# Calculated volume per atom, elastic constant C44, elastic constant C13 and shear modulus of crystals that contain oxygen

Here we collect 9 crystals that contain oxygen. For each one the table gives the volume per atom, elastic constant C44, elastic constant C13 and shear modulus, calculated with SevenNet-l3i5 using SevenNet 0.13.0.

```
crystal,structure,volume per atom (Å³),C44 (GPa),C13 (GPa),shear modulus (GPa)
Ag8OF3,P-3m1,15.512,19.9,76,19
NbSnPb2O6,P4/mmm,14.034,45.9,77,57
TiCd2SiO6,P4/mmm,10.563,92.0,153,82
ScTaO4,I-4m2,13.541,31.3,124,51
TiMn2SnO6,R3,11.892,38.1,103,48
Ca2ZrPbO6,P4/mmm,14.826,49.7,70,63
MgSc2O4,R3m,12.497,63.5,87,57
Mg2GeSnO6,R3,10.736,89.3,99,91
Sc2AlInO6,R3,11.343,79.2,106,80
```

On the whole, a higher shear modulus goes with a higher elastic constant C44 in this table. Expect some exceptions. Compare ScTaO4 with TiMn2SnO6: ScTaO4 has a higher shear modulus (51 GPa versus 48 GPa), and still its elastic constant C44 of 31.3 GPa is lower than the 38.1 GPa of TiMn2SnO6. Among these crystals, TiCd2SiO6 has the highest elastic constant C44 (92.0 GPa) and Ag8OF3 the lowest (19.9 GPa).